The following table summarises calculated Fermi velocity and density of states near the Fermi level for 8 crystals that contain molybdenum, obtained with r2SCAN in VASP 6.6.1. Structural relaxation had been carried out with LDA before the properties were calculated.

```
crystal,mean Fermi velocity (×10⁵ m/s),DOS within 0.2 eV of the Fermi level (states/eV per atom)
ZrMoN2 (P-6m2),2.706,0.45
NbMoAs2 (Imm2),4.384,0.47
HfMoCN (P3m1),3.707,0.34
HfMoAsC (P3m1),3.434,0.44
HfMoPC (P3m1),3.361,0.42
MoC (zinc blende),4.122,0.57
TiMo (Cmmm),4.941,1.04
HfMoCO (P3m1),2.368,0.35
```

Of the crystals listed, TiMo has the highest Fermi velocity (4.941 ×10⁵ m/s), while the lowest Fermi velocity belongs to HfMoCO (2.368 ×10⁵ m/s). On the whole, the density of states near the Fermi level follows the Fermi velocity, with crystals of higher Fermi velocity mostly showing a higher density of states near the Fermi level. Comparing HfMoCN with ZrMoN2 shows a departure from the tendency: HfMoCN has the higher Fermi velocity (3.707 ×10⁵ m/s versus 2.706 ×10⁵ m/s) but the lower density of states near the Fermi level (0.34 states/eV per atom versus 0.45 states/eV per atom). The 4 crystals that contain hafnium have a mean Fermi velocity of 3.218 ×10⁵ m/s, while the mean for the remaining crystals is 4.038 ×10⁵ m/s.

Whether all of these crystals can be made is not something calculations of this kind can show, and some exist only on paper.